### Table of band gap and electron affinity for a set of films with (100) faces

This table brings together the band gap and electron affinity of 12 films with (100) faces. The numbers come from calculations with HISS in the unnamed plane-wave code. We took structures that had already been relaxed with HSE06.

```
crystal         crystal structure    film  band gap (eV)  electron affinity (eV)
Sn2Te5(100)                  C2/m   5.8 Å          1.721                   3.437
AlAgHg2S4(100)              I-42m  11.5 Å          2.708                   4.739
SrAlGaSe4(100)             P4/nbm   3.8 Å          3.723                   2.946
Ag2GeTeS2(100)               Imm2   6.2 Å          1.688                   4.393
Sr2TiO4(100)               I4/mmm   3.9 Å          4.634                   0.941
Pb7Se2S5(100)                C2/m   8.2 Å          1.884                   3.421
BeAg2SnS4(100)                I-4  11.3 Å          2.924                   3.468
Pb3O4(100)                   Pbam  13.6 Å          2.693                   4.292
GaAg2BS4(100)                 I-4   5.5 Å          3.016                   3.199
Ga2O3(100)                   Pbcn   7.4 Å          5.145                   2.925
CdHg2Se2S(100)             Cmc2_1  12.8 Å          1.858                   4.613
Mg2CdSeS2(100)             Cmc2_1   6.2 Å          4.107                   2.946
```

At the top of the range, the electron affinity of AlAgHg2S4(100) is largest, at 4.739 eV. At the bottom sits Sr2TiO4(100), with 0.941 eV. On the whole, the electron affinity and the band gap run against each other: where the electron affinity is larger, the band gap tends to be smaller.

An exception to this trend shows up with AlAgHg2S4(100) and Sn2Te5(100). Although AlAgHg2S4(100) has the larger electron affinity of the two (4.739 eV against 3.437 eV), its band gap is larger, at 2.708 eV against 1.721 eV. The 3 crystals that contain oxygen have a mean electron affinity of 2.719 eV, compared with 3.685 eV for the rest.